The numbers below are calculated, not measured. They give defect formation energy and maximum shift of a host atom for 7 fluorine interstitials, from SevenNet-0+D3(BJ) runs in SevenNet 0.13.0.

| crystal | crystal structure | defect | defect formation energy (eV) | max. shift of a host atom (Å) |
|---|---|---|---|---|
| Al2GaInN4 | P-42m | F interstitial, cell of 33 atoms | -0.23 | 0.167 |
| PtSeS | P3m1 | F interstitial, cell of 25 atoms | -1.08 | 0.253 |
| Ga3AsN2 | Cmc2_1 | F interstitial, cell of 37 atoms | -2.57 | 0.784 |
| CdPtF6 | R-3 | F interstitial, cell of 33 atoms | 0.08 | 1.136 |
| MgZn2CdS4 | P3m1 | F interstitial, +1.5% biaxial strain in the (0001) plane, cell of 33 atoms | -2.50 | 0.248 |
| SnO2 | P4_2/mnm | F interstitial, cell of 25 atoms | 0.69 | 0.459 |
| SiO2 | P4_2/mnm | F interstitial, +1.2% biaxial strain in the (001) plane, cell of 25 atoms | 3.28 | 0.319 |

Of all these crystals, the F interstitial in SiO2 has the highest defect formation energy and the F interstitial in Ga3AsN2 the lowest. The values are 3.28 eV and -2.57 eV. In this set, maximum shift of a host atom and defect formation energy look unrelated. The energies are for neutral defects, with atoms exchanged with the pure elements.